Calculations with PBEsol in GPAW give the maximum gap near the Fermi level and change in volume per atom of 12 point defects in crystals that contain germanium. The table collects the results.

| crystal | crystal structure | defect | max. gap near the Fermi level (eV) | change in volume (%) |
|---|---|---|---|---|
| SiGe3 | R3m | P-doped, cell of 28 atoms | 0.3 | 0.656 |
| Ca2Ge | Pnma | 12.5% As | 0.3 | -0.390 |
| Si5Ge3 | P-43m | 5% In | 0.3 | 1.771 |
| Si3Ge | R3m | P-doped, +1.5% biaxial strain in the (0001) plane, cell of 28 atoms | 0.4 | -0.895 |
| Si5Ge | Imm2 | 4% As | 0.5 | 0.024 |
| Si7Ge | I-42m | Sb-doped, cell of 32 atoms | 0.4 | 1.399 |
| Si7Ge3 | R3m | Sn-doped, cell of 30 atoms | 0.3 | 1.534 |
| Ge3N4 | P6_3/m | 12.5% S | 0.4 | 11.472 |
| SiGe | I-4m2 | 6.67% As | 0.4 | -0.121 |
| Ge2N2O | Cmc2_1 | Cl-doped, cell of 30 atoms | 2.3 | 4.902 |
| GeO2 | P3_221 | 5.56% N | 1.6 | 0.082 |
| SiGe4SnN8 | C2/m | 6.25% C | 0.9 | 0.892 |

Among these crystals, the change in volume per atom of Ge3N4 with 12.5% S is largest, namely 11.472 %. That of P-doped Si3Ge is smallest, namely -0.895 %. No clear connection between the maximum gap near the Fermi level and the change in volume per atom can be seen here. Consider the 3 crystals that contain nitrogen. Their mean change in volume per atom is 5.755 %. The remaining crystals average 0.451 %.